## Table: change in volume per atom and distance to the site's neighbours, gold-doped crystals

Table of change in volume per atom and distance to the site's neighbours, calculated with r2SCAN+SOC in the unnamed code, covering 7 gold-doped crystals.

\begin{tabular}{lrrrr}
\hline
crystal & crystal structure & defect & change in volume (\%) & mean distance to neighbours (Å) \\
\hline
AlPt3 & Cu3Au type & Au-doped, cell of 32 atoms & 0.5 & 2.7785 \\
Cu3Pt & Cu3Au type & Au-doped, cell of 32 atoms & 0.5 & 2.6252 \\
MgZn2Hg2Te5 & I-4m2 & Au-doped, cell of 50 atoms & -0.6 & 2.7326 \\
CuPd & CsCl type & Au-doped, cell of 32 atoms & 0.5 & 2.6064 \\
Cu3Pd & Cu3Au type & Au-doped, cell of 32 atoms & 0.5 & 2.6209 \\
LiPd2Sn & Heusler & Au-doped, cell of 32 atoms & 1.1 & 2.7730 \\
AlPt & P2\_13 & Au-doped, cell of 64 atoms & 0.3 & 2.6667 \\
\hline
\end{tabular}

No clear trend links the distance to the site's neighbours to the change in volume per atom here. The 3 crystals that contain copper have a mean distance to the site's neighbours of 2.6175 Å, the others one of 2.7377 Å. Range of distance to the site's neighbours: from 2.6064 Å for Au-doped CuPd up to 2.7785 Å for Au-doped AlPt3.